Crystals that contain cobalt: bulk modulus, shear modulus and formation energy

Calculated bulk modulus, shear modulus and formation energy are given for 15 crystals that contain cobalt, using MACE-MPA-0 as implemented in MACE 0.3.16. The formula alone determines the mean atomic mass listed in the table.

```
crystal	structure	bulk modulus (GPa)	shear modulus (GPa)	formation energy (eV/atom)	mean atomic mass (u)
Co3Ag5PdSn3	P3m1	93.49	11.2	0.1016	98.2
In4CoAu	R-3m	70.44	28.0	-0.1113	119.2
LaCo4Ni	Cmmm	126.30	45.4	-0.0611	72.2
LaCo3Ni2	Cmmm	125.74	45.7	-0.0979	72.2
V2MnCoAs2	R3m	176.21	50.1	-0.3099	60.9
CoCu6Pt	P-6m2	150.04	51.2	0.0391	79.4
CoPdSi2	P2_1	197.10	55.6	-0.4474	55.4
Al2FeCo4W	R-3m	238.11	62.4	-0.2643	66.2
Co2NiRuGe4	Pm	140.82	62.7	-0.2351	71.0
Co2NiCu	I4/mmm	190.35	93.6	0.1034	60.0
Fe2Co3Pt3	Fmmm	215.86	99.2	-0.1335	109.2
Ta2Co3NiRu2	C2/m	245.63	107.3	-0.2125	99.9
CoRh	P-6m2	234.75	114.2	0.0617	80.9
Ta2Co3PtRu2	C2/m	263.34	120.5	-0.2762	117.0
FeCoNiW	Cmme	244.42	134.7	-0.0206	89.3
```

We find the lowest bulk modulus for In4CoAu, 70.44 GPa, and the highest for Ta2Co3PtRu2, 263.34 GPa. Crystals with a higher bulk modulus tend to have a higher shear modulus as well. Compared with Co2NiRuGe4, V2MnCoAs2 has a higher bulk modulus (176.21 GPa versus 140.82 GPa) and yet a lower shear modulus (50.1 GPa versus 62.7 GPa). The 3 crystals that contain iron have a mean bulk modulus of 232.80 GPa, the others 167.85 GPa. Al2FeCo4W and CoRh have nearly equal bulk moduli (238.11 GPa and 234.75 GPa) but clearly different shear moduli (62.4 GPa and 114.2 GPa).